## Calculated surface energy, density of states near the Fermi level, mean nearest-neighbour distance and work function for films with (100) faces

Calculated values of surface energy, density of states near the Fermi level, mean nearest-neighbour distance and work function are given for 11 films with (100) faces. The calculations used PBE in GPAW.

```
crystal          crystal structure    film  surface energy (J/m²)  DOS within 0.2 eV of the Fermi level (states/eV per atom)  mean nearest-neighbour distance (Å)  work function (eV)
Nb2AsP(100)                   Imm2  10.2 Å                  2.359                                                      0.608                                2.505                4.57
TiSi(100)                     Pnma   9.8 Å                  2.311                                                      0.581                                2.465                2.98
Al2NiPt(100)                Pmn2_1   4.1 Å                  1.636                                                      0.527                                2.489                4.69
NbWO4(100)                   I-4m2   8.0 Å                  1.221                                                      0.255                                1.942                3.65
ScTaGa2Si2(100)                 C2   4.5 Å                  1.175                                                      0.770                                2.623                4.17
LaPt2SiGe(100)              P4/nmm   8.7 Å                  1.093                                                      0.371                                2.601                4.01
Si2Ge3Pb(100)                I-4m2   8.2 Å                  0.717                                                      0.358                                2.541                4.53
Li3In(100)                  I4/mmm   4.2 Å                  0.577                                                      0.498                                2.840                3.15
GeAs(100)                     I4mm   5.6 Å                  0.568                                                      0.537                                2.497                4.77
BaPd2As2(100)               I4/mmm   4.5 Å                  0.562                                                      0.528                                2.632                3.40
AuRhPb4(100)                  I422  10.7 Å                  0.363                                                      0.581                                2.864                3.80
```

The work function of GeAs(100) is the largest in the table, at 4.77 eV, and that of TiSi(100) the smallest, at 2.98 eV. No clear link between the mean nearest-neighbour distance and the work function appears in these data. Crystals that contain germanium (3 in the table) average 4.44 eV in work function, and the rest 3.80 eV. A similar mean nearest-neighbour distance does not mean a similar work function. For TiSi(100) and GeAs(100) the mean nearest-neighbour distance is 2.465 Å and 2.497 Å, but the work function is 2.98 eV and 4.77 eV.